### Effective hole mass and band gap in crystals that contain scandium

I ran PBE calculations in SIESTA on 14 crystals that contain scandium to get their effective hole mass and band gap. The table gives the results. I used structures relaxed with PBEsol as input for these calculations. Mean atomic masses follow from the formulas and are given here only for comparison.

| crystal | hole mass (mₑ) | mean atomic mass (u) | band gap (eV) |
|---|---|---|---|
| YSc3GaN5 (Cm) | 0.5 | 36 | 0.4 |
| Sc2Al2InN5 (R3m) | 0.6 | 33 | 0.9 |
| YSc2Ga3N6 (Cm) | 0.7 | 39 | 1.0 |
| Sc3Ga2N5 (C2/m) | 0.5 | 34 | 1.1 |
| ScAl2GaN4 (R-3m) | 0.7 | 28 | 1.2 |
| ScInN2 (Cmmm) | 0.5 | 47 | 1.2 |
| Sc3GaP4 (Cm) | 1.1 | 41 | 1.4 |
| Sc2Zn2CdO6 (R3m) | 1.1 | 39 | 1.5 |
| ScInN2 (Pmmn) | 0.6 | 47 | 1.8 |
| Sc2Zn3O6 (R3m) | 1.1 | 35 | 2.2 |
| ScAl6GaN8 (C2/m) | 0.6 | 24 | 2.6 |
| Sc3Al5N8 (Cm) | 2.6 | 24 | 3.3 |
| LaScBe2O5 (Cc) | 1.2 | 31 | 4.4 |
| ScAlO3 (R3) | 1.3 | 24 | 4.5 |

ScAlO3 has the largest band gap in the table, 4.5 eV, and YSc3GaN5 the smallest, 0.4 eV. I see the band gap and the effective hole mass rising together in most cases: a crystal with a larger band gap usually has a larger effective hole mass. ScAl6GaN8 does not fit this: its band gap is larger than that of Sc3GaP4 (2.6 eV against 1.4 eV), yet its effective hole mass is smaller (0.6 mₑ against 1.1 mₑ). For the 4 entries that contain oxygen, the mean band gap comes to 3.2 eV, compared with 1.5 eV for all others. Measured band gaps are usually larger than those calculated with PBE.